**Computed values for crystals of space group Imm2: longitudinal speed of sound, Young's modulus and maximum zone-centre phonon frequency without LO shift**

The longitudinal speed of sound, Young's modulus and maximum zone-centre phonon frequency without LO shift of 10 crystals of space group Imm2 are shown below. They were computed with UPET at the PET-OMat-S+D3(BJ) level.

```
crystal     longitudinal speed of sound (km/s)  Young's modulus (GPa)  max. phonon at Γ, no LO shift (cm⁻¹)
Cd2HgTe2S                                 3.11                     33                                237.13
Al2In5As6P                                4.45                     75                                356.83
Al2InSbAs2                                4.59                     73                                352.48
Hf3Si3N8                                  5.39                    130                                883.86
AuSi2P3                                   5.64                    118                                529.14
AgSi2P3                                   6.18                    102                                526.19
Zr3Ge3N8                                  6.86                    196                                846.22
Zr3Si3N8                                  6.96                    156                                875.50
CuSi2P3                                   7.14                    134                                531.89
B3AsP2                                    9.34                    322                                810.34
```

Most crystals with a higher maximum zone-centre phonon frequency without LO shift also show a higher Young's modulus. The tendency does not hold for Hf3Si3N8 and B3AsP2. The maximum zone-centre phonon frequency without LO shift of Hf3Si3N8 is higher: 883.86 cm⁻¹ against 810.34 cm⁻¹. But its Young's modulus is lower: 130 GPa against 322 GPa. Averaged over the 3 crystals that contain nitrogen, the maximum zone-centre phonon frequency without LO shift is 868.53 cm⁻¹. Averaged over the others, it is 477.71 cm⁻¹. The maximum zone-centre phonon frequency without LO shift neither rises nor falls steadily along the series CuSi2P3 531.89 cm⁻¹, AgSi2P3 526.19 cm⁻¹, AuSi2P3 529.14 cm⁻¹. Of the crystals in the table, Hf3Si3N8 has the highest maximum zone-centre phonon frequency without LO shift, at 883.86 cm⁻¹. Cd2HgTe2S has the lowest, at 237.13 cm⁻¹.